The following table gathers calculated values of the minimum optical phonon frequency and elastic constant C13 for 11 crystals that contain phosphorus. All of them come from r2SCAN calculations carried out in VASP.

| crystal | min. optical phonon at Γ (cm⁻¹) | C13 (GPa) |
|---|---|---|
| AlInSbP (R3m) | 55 | 31.6 |
| Al2GaSbP2 (P3m1) | 60 | 36.2 |
| In4Sb3P (P-4m2) | 34 | 37.3 |
| In3P2N (P3m1) | 47 | 48.2 |
| Al4SbAsP2 (P-42m) | 97 | 55.6 |
| GaInP2 (P-4m2) | 82 | 58.0 |
| Al2PN (R3m) | 160 | 61.9 |
| B2AsP (P-4m2) | 261 | 71.2 |
| Al3P2N (I-4m2) | 141 | 87.4 |
| Ga2PN (P-4m2) | 128 | 92.4 |
| TaP (I4_1md) | 141 | 137.1 |

The elastic constant C13 is highest for TaP (137.1 GPa) and lowest for AlInSbP (31.6 GPa). The elastic constant C13 and the minimum optical phonon frequency broadly go together: where the elastic constant C13 is higher, the minimum optical phonon frequency is usually higher as well. One exception is Ga2PN: its elastic constant C13 of 92.4 GPa is higher than that of Al2PN (61.9 GPa), but its minimum optical phonon frequency, 128 cm⁻¹, is lower than the 160 cm⁻¹ of Al2PN. For the 4 crystals that contain antimony, the elastic constant C13 averages 40.2 GPa. The other crystals in the table average 79.5 GPa.

These results say nothing about whether the crystals can all be made. Some of them exist only on paper.